The Debye temperature, Young's modulus and bulk modulus given here for 12 crystals that contain oxygen were obtained by calculation, using SevenNet-l3i5 as implemented in SevenNet 0.13.0.

<table>
<tr><th>crystal</th><th>elastic Debye temperature (K)</th><th>Young's modulus (GPa)</th><th>bulk modulus (GPa)</th></tr>
<tr><td>TaInS2O2 (Cmmm)</td><td>320.6</td><td>103</td><td>100.7</td></tr>
<tr><td>HfNiO3 (R-3)</td><td>401.5</td><td>162</td><td>166.7</td></tr>
<tr><td>BaGeO3 (cubic perovskite)</td><td>544.3</td><td>244</td><td>141.0</td></tr>
<tr><td>LiBiO3 (R-3)</td><td>224.5</td><td>46</td><td>63.3</td></tr>
<tr><td>CeZr3O8 (Pm-3m)</td><td>548.6</td><td>234</td><td>212.8</td></tr>
<tr><td>BaSrLa2Cu2B2O10 (P4)</td><td>356.1</td><td>97</td><td>101.9</td></tr>
<tr><td>Sr2AlBiO6 (P4/mmm)</td><td>508.4</td><td>206</td><td>124.8</td></tr>
<tr><td>YNbO4 (P2_1/c)</td><td>542.8</td><td>198</td><td>165.9</td></tr>
<tr><td>HfGeO4 (I4_1/amd)</td><td>504.3</td><td>230</td><td>203.0</td></tr>
<tr><td>Ba2Sb2O5 (P2_1/c)</td><td>238.5</td><td>53</td><td>31.6</td></tr>
<tr><td>PbSbAsO6 (P312)</td><td>361.5</td><td>117</td><td>99.2</td></tr>
<tr><td>Zn2AlInO5 (P6_3/mmc)</td><td>453.7</td><td>141</td><td>154.5</td></tr>
</table>

The highest bulk modulus in the table belongs to CeZr3O8, at 212.8 GPa. The lowest belongs to Ba2Sb2O5, at 31.6 GPa. In most cases, a crystal whose bulk modulus is higher also has a Young's modulus that is higher, although there are exceptions. Not every pair follows the trend. HfNiO3, whose bulk modulus is higher than that of BaGeO3 (166.7 GPa versus 141.0 GPa), has a Young's modulus of 162 GPa, which is lower than the 244 GPa found for BaGeO3.